## Crystals of space group P2_1/m that contain tin: band gaps

For 9 crystals of space group P2_1/m that contain tin, the table gives band gaps. The values come from PBE calculations that I run in CP2K. These values use structures that I first relax with PBEsol. I include the mean atomic mass for comparison, but it comes straight from the formula, not from the calculations.

```
crystal,band gap (eV),mean atomic mass (u)
Na2SiSnCO7,3.26,26
Li2SiSnCO7,3.35,24
Hf2SiSn,0.00,126
SrSnO2,1.76,60
CuAg5Sn2,0.00,105
HfSnO4,2.73,60
Ag2SiSnCO7,1.72,41
K2SiSnCO7,3.26,29
GeSnO4,1.16,43
```

On the whole, the band gap falls as the mean atomic mass rises: where the mean atomic mass is higher, the band gap tends to be smaller. Against this tendency, HfSnO4 has a higher mean atomic mass than Ag2SiSnCO7 (60 u against 41 u) and yet a larger band gap (2.73 eV against 1.72 eV). Averaged over the crystals that contain carbon, 4 in all, the band gap is 2.90 eV. For the rest it is 1.13 eV.